Calculations with PBEsol in GPAW were carried out for 10 films that contain tantalum. The resulting mean nearest-neighbour distance, density of states near the Fermi level and work function are summarized in the table.

```
crystal           crystal structure                     film  mean nearest-neighbour distance (Å)  DOS within 0.2 eV of the Fermi level (states/eV per atom)  work function (eV)
TaNbP2(010)                    Pmm2                    8.3 Å                               2.4597                                                       0.63               4.799
HfTa2C3(10-10)                P-3m1                    8.3 Å                               2.0847                                                       0.36               4.542
TaGa3(100)                   I4/mmm                    7.6 Å                               2.6686                                                       0.48               4.523
Ta2W5Si5Ge3(100)                  –   8 Å, Ta at the surface                               2.5894                                                       0.69               4.439
TiTa2C3(10-10)                P-3m1                   10.8 Å                               2.0778                                                       0.31               4.362
TaP(11-20)                  WC type                    6.6 Å                               2.4627                                                       0.55               4.240
TaAl(110)                    P4/mmm                    6.0 Å                               2.7866                                                       0.70               4.202
TaMo4(0001)                       –  14 Å, Mo at the surface                               2.6210                                                       0.73               4.059
Ti3Ta2(11-20)                     –   7 Å, Ta at the surface                               2.7549                                                       1.44               3.878
ZrTaC2(11-20)                  R-3m                    4.8 Å                               2.1778                                                       0.50               3.825
```

A broad positive relation between density of states near the Fermi level and mean nearest-neighbour distance is seen: the crystals with a higher density of states near the Fermi level mostly show a larger mean nearest-neighbour distance. Counter to the trend, TaNbP2(010) shows a mean nearest-neighbour distance of 2.4597 Å, which is smaller than the 2.6686 Å found for TaGa3(100), even though TaNbP2(010) has the higher density of states near the Fermi level (0.63 states/eV per atom against 0.48 states/eV per atom).

For the remaining crystals the mean density of states near the Fermi level is 0.75 states/eV per atom, whereas for the 3 crystals that contain carbon it is 0.39 states/eV per atom. The highest density of states near the Fermi level in the table is found for Ti3Ta2(11-20) (1.44 states/eV per atom), and the lowest density of states near the Fermi level for TiTa2C3(10-10) (0.31 states/eV per atom).